## A table of band gaps for crystals of three elements

The table lists the calculated band gaps of 9 crystals of three elements, obtained at the N12-SX level with VASP. The structures used here had first been relaxed with r2SCAN. The mean atomic mass in the table was not a result of the calculations. It followed directly from the chemical formula.

```
crystal,structure,band gap (eV),mean atomic mass (u)
Ti2TaSi6,C222,0.0,49.5
Ru2SiGe,P2_1,0.7,75.7
Zr2TiAl,P4/mmm,0.0,64.3
Mg3BN3,P4/mmm,1.4,18.0
HfCdO3,R-3,4.7,67.8
HfZnO3,R-3,6.0,58.4
TlPbBr3,I4/mcm,2.7,130.3
ZrTiSi4,P-1,0.0,41.9
Zr2TiZn,P4/mmm,0.0,73.9
```

For the 4 crystals that contain titanium, the average band gap was 0.0 eV. The remaining crystals averaged 3.1 eV. The band gaps did not follow the mean atomic masses in any evident way.